### Data: longitudinal speed of sound and Young's modulus of crystals that contain iodine

The table lists longitudinal speed of sound and Young's modulus for 16 crystals that contain iodine, calculated with PET-MAD-S 1.6 in UPET. Mean atomic masses are taken from the formulas, not from the calculations. Synthesizability is not addressed here. Some of the crystals are known only on paper.

```
crystal,mean atomic mass (u),longitudinal speed of sound (km/s),Young's modulus (GPa)
LaSc2S4I (P4/mmm),60,4.4,23.6
Ag10P2S8ICl3 (Cm),68,3.4,27.5
Cu4IBr3 (P-43m),78,3.5,33.0
K2Na3I5 (I4/mmm),78,2.8,22.2
KNaI2 (R-3m),79,2.8,21.7
K2MgI4 (I4/mmm),87,2.6,17.5
Li3AuI4 (I4/mmm),91,2.8,31.7
KLi3Tl2I3Br3 (Cm),91,2.5,20.9
Ba2HI2F (P-4m2),91,3.0,39.5
KGeI3 (cubic perovskite),98,2.9,27.5
Cs3IBr2 (P-6m2),114,2.1,11.5
Cs2GePbI6 (P4/m),131,2.4,21.7
RbPbI3 (Cmcm),135,2.2,18.6
Cs4Pb4I9Br3 (Pm),137,2.1,16.0
CsPbI3 (Cmcm),144,2.2,18.3
SrTl2PbI6 (C2/m),146,2.1,17.3
```

The highest Young's modulus belongs to Ba2HI2F, at 39.5 GPa. The lowest belongs to Cs3IBr2, at 11.5 GPa. Young's modulus and longitudinal speed of sound tend to rise together: where Young's modulus is higher, longitudinal speed of sound is mostly higher. Compare Li3AuI4 and LaSc2S4I: Young's modulus 31.7 GPa against 23.6 GPa, longitudinal speed of sound 2.8 km/s against 4.4 km/s. Here the higher Young's modulus comes with a longitudinal speed of sound that is lower. The same departure occurs for Cs2GePbI6 relative to K2MgI4: with Young's modulus at 21.7 GPa against 17.5 GPa, the longitudinal speed of sound of Cs2GePbI6 is lower, at 2.4 km/s against 2.6 km/s. Of the crystals listed, 4 contain caesium. Their mean Young's modulus is 16.9 GPa, against 25.1 GPa for the others.